**Zinc-doped crystals, with calculated density of states near the Fermi level and substitution energy**

Calculations with r2SCAN in VASP gave the density of states near the Fermi level and substitution energy shown here. The table contains 8 zinc-doped crystals.

| crystal | crystal structure | defect | DOS within 0.4 eV of the Fermi level (states/eV per atom) | substitution energy (eV) |
|---|---|---|---|---|
| Li5Al4 | C2/m | Zn-doped, cell of 72 atoms | 0.15 | −0.10 |
| CoSi | CsCl type | Zn-doped, cell of 32 atoms | 0.54 | 3.48 |
| AuSn | NiAs type | Zn-doped, cell of 32 atoms | 0.32 | 0.30 |
| Al5Mo | P6_322 | Zn-doped, cell of 36 atoms | 0.19 | 0.35 |
| CuAu | P4/mmm | Zn-doped, cell of 32 atoms | 0.27 | −0.36 |
| Al3Rh2Ru | P4/mmm | Zn-doped, cell of 24 atoms | 0.32 | 1.39 |
| HfNi2Si2 | I4/mmm | Zn-doped, cell of 25 atoms | 0.57 | 1.59 |
| MnAl12 | Im-3 | Zn-doped, cell of 26 atoms | 0.29 | 0.21 |

The highest substitution energy in the table belongs to Zn-doped CoSi, at 3.48 eV. The lowest belongs to Zn-doped CuAu, at −0.36 eV. The substitution energy and the density of states near the Fermi level tend to rise together. Where the substitution energy is higher, the density of states near the Fermi level is mostly higher too. Zn-doped Al5Mo and Zn-doped MnAl12 form an exception. The substitution energy of Zn-doped Al5Mo is 0.35 eV, against 0.21 eV for Zn-doped MnAl12. The density of states near the Fermi level of Zn-doped Al5Mo is 0.19 states/eV per atom, which is lower than the 0.29 states/eV per atom of Zn-doped MnAl12.